This table gives calculated values, not measured ones: the minimum direct gaps of 7 crystals of space group Cm that contain nitrogen, obtained with HSE03 in VASP 6.6.1. A relaxation with r2SCAN precedes these calculations and supplies the crystal structures. The formula alone fixes the mean atomic mass, so this column is not a calculated result.

```
crystal,mean atomic mass (u),minimum direct gap (eV)
Al4PN3,22.62,1.12
ScAl3N4,22.74,4.85
GaAl3N4,25.84,4.66
YSc4AlN6,31.65,1.26
YSc4InN6,38.97,1.41
Ga2PN,46.11,0.68
Y2In3BN6,51.43,1.57
```

The minimum direct gap ranges from 0.68 eV for Ga2PN to 4.85 eV for ScAl3N4. Across these crystals, knowing the mean atomic mass tells little about the minimum direct gap. For the 4 crystals that contain aluminium, the mean minimum direct gap comes to 2.97 eV. The remaining crystals average 1.22 eV. Calculations of this kind do not show whether all of these crystals can be made, and some of them exist only on paper.